The data set covers 8 crystals of space group P4/mmm. Their band gaps are computed values, from WC calculations run in Quantum ESPRESSO 7.5. The crystal structures had been relaxed beforehand with r2SCAN, not with the method used for these calculations. The mean atomic mass is not a calculated result. It follows directly from the chemical formula.

```
crystal     band gap (eV)  mean atomic mass (u)
NbVC2                0.00                    42
SrMgS2               1.53                    44
La2ScAlO6            2.84                    45
La2ScAlS6            0.95                    54
Sr2NbPbO6            0.00                    57
SrHf2PbO6            3.13                    75
Cd2AgCCl             0.60                    76
La2ScAlSe6           0.36                    82
```

For La2ScAlO6 2.84 eV, La2ScAlS6 0.95 eV, La2ScAlSe6 0.36 eV, the band gap decreases without interruption as the changing element moves down its group. Across these entries, band gap does not follow mean atomic mass in any obvious way.